For 14 films that contain gallium, the band gap and mean nearest-neighbour distance were calculated with PBEsol using Quantum ESPRESSO, and the results are gathered in the following table.

```
crystal            crystal structure                    film  band gap (eV)  mean nearest-neighbour distance (Å)
GaIn(001)                          –  9 Å, Ga at the surface          0.000                                 2.98
GaRu3(100)                    I4/mmm                   3.7 Å          0.000                                 2.49
Sc2AlGa3N6(10-10)               P31m                   4.9 Å          1.499                                 1.91
GaBP2(11-20)                    P3m1                   3.5 Å          1.212                                 1.97
GaAlN2(010)                   Pmc2_1                  16.3 Å          2.365                                 1.88
Li2GaPd(110)                   F-43m                  12.8 Å          0.000                                 2.54
Ga4InP5(11-20)                   R3m                   5.9 Å          0.385                                 2.36
AlGaInN3(100)                   P2_1                   4.9 Å          0.820                                 1.91
GaInN2(11-20)                    R3m                   8.4 Å          0.647                                 1.96
GaInBiSb(11-20)                  R3m                   6.8 Å          0.000                                 2.74
GaTlAsP(11-20)                  P3m1                  10.2 Å          0.599                                 2.45
TiGaN2(001)                        –  8 Å, Ti at the surface          0.000                                 2.10
LiGaO2(001)                 I4_1/amd                   8.5 Å          1.481                                 1.97
GaInSbN(11-20)                  P3m1                   7.7 Å          0.189                                 2.13
```

Within this set, GaIn(001) has the largest mean nearest-neighbour distance, at 2.98 Å, whereas GaAlN2(010) has the smallest mean nearest-neighbour distance, at 1.88 Å. The band gap and the mean nearest-neighbour distance tend to run in opposite directions here: a larger band gap usually goes together with a smaller mean nearest-neighbour distance. The comparison between GaTlAsP(11-20) and TiGaN2(001) does not fit this picture. The band gap of GaTlAsP(11-20) is 0.599 eV, larger than the 0.000 eV of TiGaN2(001), but the mean nearest-neighbour distance of GaTlAsP(11-20) is larger, at 2.45 Å compared with 2.10 Å. A further exception is found for LiGaO2(001) and AlGaInN3(100). Of the two, LiGaO2(001) has the larger band gap (1.481 eV against 0.820 eV), yet its mean nearest-neighbour distance of 1.97 Å is larger than the 1.91 Å of AlGaInN3(100).